For 7 crystals that contain iron, the density and mean nearest-neighbour distance given here were computed with PET-OMat-S, using UPET.

| crystal | density (g/cm³) | mean nearest-neighbour distance (Å) |
|---|---|---|
| LiFeAs2O7 (C2) | 4.03 | 1.766 |
| LaFeO3 (R3m) | 6.39 | 2.072 |
| CrAlFeSb (P2_1) | 7.07 | 2.519 |
| FePdSi2 (P2_1) | 7.27 | 2.361 |
| Fe2Co5Ni2Si (P4/mmm) | 8.34 | 2.445 |
| FeCo3 (Cmmm) | 8.72 | 2.499 |
| FeSn (P2_13) | 8.81 | 2.612 |

The largest mean nearest-neighbour distance in the set belongs to FeSn (2.612 Å), and the smallest belongs to LiFeAs2O7 (1.766 Å). As a rule, though with exceptions, a crystal whose density is higher also has a larger mean nearest-neighbour distance. Compare Fe2Co5Ni2Si with CrAlFeSb. The former has the higher density, 8.34 g/cm³ against 7.07 g/cm³, but its mean nearest-neighbour distance is smaller, 2.445 Å against 2.519 Å.